**Maximum shift of a host atom, gap between filled and empty levels and defect formation energy of point defects in crystals that contain phosphorus**

The table lists maximum shift of a host atom, gap between filled and empty levels and defect formation energy for 10 point defects in crystals that contain phosphorus. All values are calculated with PBEsol in VASP.

```
crystal     crystal structure                                                                     defect  max. shift of a host atom (Å)  gap between filled and empty levels (eV)  defect formation energy (eV)
ZnGeP2                  I-42d                                               Ge vacancy, cell of 31 atoms                            0.2                                      0.00                           4.1
Ga2AsP                    R3m                                          As interstitial, cell of 33 atoms                            1.6                                      0.00                           3.8
Al2Ga2AsP3                 Pm                                As vacancy (next to 4 Ga), cell of 31 atoms                            0.4                                      0.00                           3.0
Na6AsPS8                  P-4                                 Na vacancy (site 3 of 4), cell of 31 atoms                            0.4                                      0.00                           2.9
Al4Sb3P                 P-42m  P-on-Al antisite, −1% biaxial strain in the (001) plane, cell of 32 atoms                            0.2                                      0.35                           1.7
Al3In2P5                 Imm2                          In-on-Al antisite (site 1 of 2), cell of 30 atoms                            0.1                                      1.46                           0.8
Al3In3AsP5               P3m1                          In-on-Al antisite (site 3 of 3), cell of 36 atoms                            0.2                                      0.81                           0.5
AlGa5As4P2                 R3                         Al-on-Ga antisite (next to 4 As), cell of 24 atoms                            0.0                                      0.85                          -0.2
Al6SbAs2P3                 C2                                         P-on-As antisite, cell of 36 atoms                            0.1                                      0.89                          -0.3
Al3P2N                   C222                            N-on-P antisite (site 1 of 3), cell of 24 atoms                            0.3                                      0.03                          -0.7
```

Mostly, a crystal with a larger gap between filled and empty levels has a smaller maximum shift of a host atom. Against the trend, the N-on-P antisite in Al3P2N has a larger gap between filled and empty levels than the Ge vacancy in ZnGeP2, 0.03 eV against 0.00 eV, while its maximum shift of a host atom of 0.3 Å is larger than the 0.2 Å of the Ge vacancy in ZnGeP2. The defects are neutral, and their energies refer to atoms exchanged with the pure elements.